Density of states near the Fermi level and maximum shift of a host atom of point defects in crystals that contain scandium

The density of states near the Fermi level and maximum shift of a host atom of 12 point defects in crystals that contain scandium were calculated with PBEsol in Quantum ESPRESSO, and the results are collected in the following table.

| crystal | crystal structure | defect | DOS within 0.4 eV of the Fermi level (states/eV per atom) | max. shift of a host atom (Å) |
|---|---|---|---|---|
| Sc5Si3 | P6_3/mcm | Sc vacancy (15-fold site), cell of 31 atoms | 0.75 | 0.173 |
| ScRu | R-3m | Ru-on-Sc antisite, +2% biaxial strain in the (111) plane, cell of 32 atoms | 0.82 | 0.108 |
| ScIr2 | cubic Laves | Ir-on-Sc antisite, cell of 24 atoms | 0.87 | 0.170 |
| ScAuGe | P6_3mc | Sc vacancy, cell of 35 atoms | 0.26 | 0.150 |
| ScIn3 | Cu3Au type | Sc vacancy, cell of 31 atoms | 0.47 | 0.063 |
| ScRuP | P-62m | Sc-on-Ru antisite, cell of 27 atoms | 0.41 | 0.240 |
| ScAg | CsCl type | Sc vacancy, cell of 31 atoms | 0.92 | 0.103 |
| ScCd3 | P6_3/mmc | Cd-on-Sc antisite, cell of 24 atoms | 0.54 | 0.085 |
| CsScBr2Cl | Cmmm | Cs vacancy, +2.25% biaxial strain in the (110) plane, cell of 29 atoms | 0.53 | 0.071 |
| ScN | rock salt | Li interstitial, cell of 33 atoms | 0.07 | 0.197 |
| YSc2N3 | P-3m1 | H interstitial, cell of 25 atoms | 0.08 | 0.100 |
| ScAl2 | cubic Laves | Al vacancy, cell of 23 atoms | 0.71 | 0.118 |

No clear relation between density of states near the Fermi level and maximum shift of a host atom is apparent in this table. The maximum shift of a host atom ranges from 0.063 Å for the Sc vacancy in ScIn3 to 0.240 Å for the Sc-on-Ru antisite in ScRuP.